In the table that follows, 16 crystals of space group I4/mmm are listed together with their longitudinal speed of sound and shear modulus, as calculated with PET-OMat-S in UPET 0.3.1.

| crystal | longitudinal speed of sound (km/s) | shear modulus (GPa) |
|---|---|---|
| BaLi2Se2 | 3.855 | 20.9 |
| Pt5Ir4 | 4.328 | 100.5 |
| Mn2Al | 7.569 | 130.2 |
| LaMnPb2 | 2.949 | 24.2 |
| Zn4NiCu3 | 4.533 | 38.4 |
| ZrFe2Ge2 | 5.353 | 50.8 |
| CoNi3 | 5.955 | 96.9 |
| Zr3Hf2N5 | 6.550 | 130.9 |
| VPt8 | 4.153 | 71.5 |
| TiGa5Fe2 | 4.745 | 44.7 |
| Ba2Cu3As2O2 | 4.233 | 38.0 |
| Al4Co2AgRu | 6.237 | 80.7 |
| Co6W | 5.523 | 95.5 |
| LaMo2B2 | 4.924 | 59.9 |
| Ti2NbCN2 | 8.809 | 153.6 |
| Ir3Ru2Si10 | 5.564 | 40.6 |

The values of the longitudinal speed of sound extend from 2.949 km/s, obtained for LaMnPb2, up to 8.809 km/s, obtained for Ti2NbCN2. The shear modulus and the longitudinal speed of sound are broadly related in the same sense, a higher shear modulus usually going with a higher longitudinal speed of sound. Comparison of Pt5Ir4 with Ir3Ru2Si10 shows a departure from this pattern. The shear modulus of Pt5Ir4 is higher (100.5 GPa compared with 40.6 GPa), whereas its longitudinal speed of sound is lower (4.328 km/s compared with 5.564 km/s).